## Band gaps of crystals that contain germanium

Calculated band gaps are given for 12 crystals that contain germanium. The calculations were done with PBE in Quantum ESPRESSO. The crystal structures were relaxed beforehand with r2SCAN. This is a different method. The mean atomic mass is fixed by the formula. It is not obtained from the calculations. Measured band gaps are usually larger than those calculated with PBE.

| crystal | band gap (eV) | mean atomic mass (u) |
|---|---|---|
| SiGeO4 (P1) | 4.430 | 27.45 |
| Mg4SiGe (P4/nmm) | 0.162 | 32.99 |
| Zn2SiGeN4 (P2_1) | 2.767 | 35.94 |
| SiGeSn2O8 (I-4) | 1.663 | 38.84 |
| SiGe (zinc blende) | 0.570 | 50.36 |
| HfTiSi3Ge (C2) | 0.000 | 63.87 |
| SiGe5 (P3m1) | 0.343 | 65.21 |
| Ge3Sn (Cc) | 0.000 | 84.15 |
| SiGeSn2 (R3m) | 0.000 | 84.53 |
| CsGeIBr2 (Amm2) | 0.901 | 98.45 |
| YTaGe2 (Pmc2_1) | 0.000 | 103.78 |
| Pd2Pt4Si2Ge (Immm) | 0.000 | 124.66 |

A tendency is seen between mean atomic mass and band gap. Where the mean atomic mass is higher, the band gap is mostly smaller. One exception is CsGeIBr2 compared with HfTiSi3Ge: CsGeIBr2 has the higher mean atomic mass of the two (98.45 u against 63.87 u), yet its band gap is larger (0.901 eV against 0.000 eV).